# Longitudinal speed of sound, bulk modulus and Poisson's ratio of crystals of space group C2/c

Values of longitudinal speed of sound, bulk modulus and Poisson's ratio for 9 crystals of space group C2/c follow. They were calculated with PET-OMat-S in UPET. The mean atomic mass requires no calculation, only the formula.

| crystal | mean atomic mass (u) | longitudinal speed of sound (km/s) | bulk modulus (GPa) | Poisson's ratio |
|---|---|---|---|---|
| Sc3AlInN5 | 35 | 8.419 | 197 | 0.2390 |
| ZrTi2N3 | 38 | 8.359 | 245 | 0.2732 |
| TaNb3N4 | 64 | 7.582 | 330 | 0.2733 |
| HfTi2N3 | 53 | 7.192 | 254 | 0.2716 |
| Li5ZrP3 | 24 | 6.202 | 47 | 0.2316 |
| PtP2 | 86 | 5.082 | 126 | 0.2755 |
| TaW2Mo | 161 | 4.931 | 259 | 0.3269 |
| Pd3Ir | 128 | 4.520 | 195 | 0.3381 |
| AgAuPt | 167 | 3.429 | 146 | 0.3916 |

Where the mean atomic mass is higher, the longitudinal speed of sound is mostly lower. ZrTi2N3 is an exception: its mean atomic mass is higher than that of Li5ZrP3 (38 u against 24 u), yet its longitudinal speed of sound is higher (8.359 km/s against 6.202 km/s). The highest longitudinal speed of sound belongs to Sc3AlInN5, at 8.419 km/s. The lowest longitudinal speed of sound belongs to AgAuPt, at 3.429 km/s.